**Calculated distance to the site's neighbours, change in volume per atom and density of states near the Fermi level for a set of point defects in crystals that contain tungsten**

The table lists the distance to the site's neighbours, change in volume per atom and density of states near the Fermi level of 7 point defects in crystals that contain tungsten, calculated at the r2SCAN level with the unnamed plane-wave code.

| crystal | crystal structure | defect | mean distance to neighbours (Å) | change in volume (%) | DOS within 0.4 eV of the Fermi level (states/eV per atom) |
|---|---|---|---|---|---|
| HfWO5 | Pm | F-doped, cell of 28 atoms | 2.0067 | -1.74 | 0.1 |
| V3Al2WC2 | P3m1 | Nb-doped, cell of 32 atoms | 2.1317 | 1.52 | 0.5 |
| Ta2WMoP4 | Amm2 | Te-doped, cell of 24 atoms | 2.6548 | 3.04 | 0.3 |
| W | bcc | 6.25% Nb | 2.7607 | 0.68 | 0.4 |
| Pt3W | I4/mmm | 20% Re | 2.7797 | -0.32 | 0.6 |
| Ti3Al8W | Amm2 | Zr-doped, cell of 36 atoms | 2.8620 | 1.25 | 0.5 |
| Al2WMo5 | P-4m2 | Ti-doped, cell of 32 atoms | 2.8779 | 0.05 | 0.4 |

Among the crystals considered, Te-doped Ta2WMoP4 has the largest change in volume per atom (3.04 %), while F-doped HfWO5 has the smallest (-1.74 %). The present results reveal no clear association between density of states near the Fermi level and change in volume per atom.